This table contains calculated Debye temperature and shear modulus for 6 crystals that contain phosphorus. Method: r2SCAN+D4. Code: VASP 6.6.1.

| crystal | structure | elastic Debye temperature (K) | shear modulus (GPa) |
|---|---|---|---|
| InP | zinc blende | 305.7 | 34.9 |
| In2AsP | R-3m | 282.2 | 36.0 |
| AlGaIn2As2P2 | Pmm2 | 332.5 | 39.0 |
| AlP | zinc blende | 569.0 | 52.1 |
| GaP | zinc blende | 455.8 | 58.8 |
| AlB2AsP2 | I-4m2 | 711.7 | 97.8 |

A higher shear modulus mostly goes with a higher Debye temperature in these crystals. The trend does not hold for In2AsP relative to InP: shear modulus 36.0 GPa against 34.9 GPa, Debye temperature 282.2 K against 305.7 K. The crystal with the higher shear modulus thus has the lower Debye temperature.

For the 3 members that contain indium, the mean Debye temperature is 306.8 K. For all other members it is 578.8 K. In the series AlP 569.0 K, GaP 455.8 K, InP 305.7 K, only one element changes, descending its group, and the Debye temperature falls at every step.